Computed electron affinity and ionisation energy of sheets that contain sulfur

We calculated the electron affinity and ionisation energy of 9 sheets that contain sulfur with HSEsol, using VASP 6.6.1, and the results are collected in the table. The geometry of each crystal comes from an earlier relaxation with PBEsol.

| crystal | electron affinity (eV) | ionisation energy (eV) |
|---|---|---|
| InS | 4.152 | 7.0 |
| ZrHfTiSnS8 | 5.456 | 6.9 |
| SnSeS | 5.178 | 6.7 |
| CdBi2S4 | 4.994 | 6.7 |
| Cu2WS4 | 3.936 | 6.5 |
| Bi2S3 | 4.294 | 6.4 |
| HfSnSe2S2 | 6.277 | 6.3 |
| MnBi2S4 | 4.516 | 6.2 |
| TiS3 | 4.774 | 5.8 |

No crystal in the table exceeds InS in ionisation energy, which reaches 7.0 eV there, and none falls below TiS3, at 5.8 eV. In this set, the ionisation energy does not follow the electron affinity in any recognisable way.